Calculated change in volume per atom and distance to the site's neighbours: point defects in crystals that contain lead

What the table holds is the change in volume per atom and distance to the site's neighbours of 20 point defects in crystals that contain lead, and every value comes from an r2SCAN calculation run in the unnamed code.

| crystal | crystal structure | defect | change in volume (%) | mean distance to neighbours (Å) |
|---|---|---|---|---|
| Sn3PbTe4 | Cmmm | Bi-doped, cell of 32 atoms | 0.28 | 3.1790 |
| Ta3Pb | Pm-3n | Zr-doped, cell of 32 atoms | 0.77 | 3.1429 |
| Sn2Pb4Te5Se | P3m1 | Au-doped, cell of 36 atoms | −0.97 | 3.1306 |
| MgPb5Se4S2 | C2/m | Sn-doped, cell of 48 atoms | −0.24 | 3.0505 |
| Pb4TeSe3 | Cmmm | S-doped, cell of 32 atoms | −1.68 | 3.0405 |
| Sn2PbSe2S | P3m1 | Sb-doped, cell of 24 atoms | 0.51 | 2.9284 |
| Sn3Pb3SeS5 | Cm | 16.7% Li | −5.47 | 2.8925 |
| TaPbS2 | P6_3/mmc | 12.5% Ga | −1.27 | 2.8781 |
| PbSe2 | I4/mcm | 6.25% V | −1.51 | 2.7925 |
| SiGe4Sn2Pb | Pm | 25% Bi | 2.33 | 2.7658 |
| PbSe | rock salt | 3.7% Hf | −0.67 | 2.7271 |
| MgAu2Sn2Pb | R3m | 12.5% Ge | −1.26 | 2.6634 |
| HfTiPb2O6 | P4mm | In-doped, cell of 30 atoms | −0.13 | 2.6395 |
| Si5Ge5Pb2 | P3m1 | Bi-doped, cell of 36 atoms | 0.67 | 2.6236 |
| TaPbSe2 | P-6m2 | 11.1% W | −0.31 | 2.5598 |
| PbO2 | Pbcn | S-doped, cell of 24 atoms | 4.69 | 2.5073 |
| PbTiO3 | P4mm | Au-doped, cell of 40 atoms | 1.48 | 2.0428 |
| MgPbO3 | R3c | Ga-doped, cell of 40 atoms | 0.29 | 2.0236 |
| MoPbO4 | I4_1/a | Ta-doped, cell of 24 atoms | −2.87 | 1.8687 |
| ZrTi2Pb3O9 | Cmm2 | Ta-doped, cell of 30 atoms | 0.33 | 1.8600 |

There is no obvious connection in this table between the distance to the site's neighbours of a crystal and its change in volume per atom.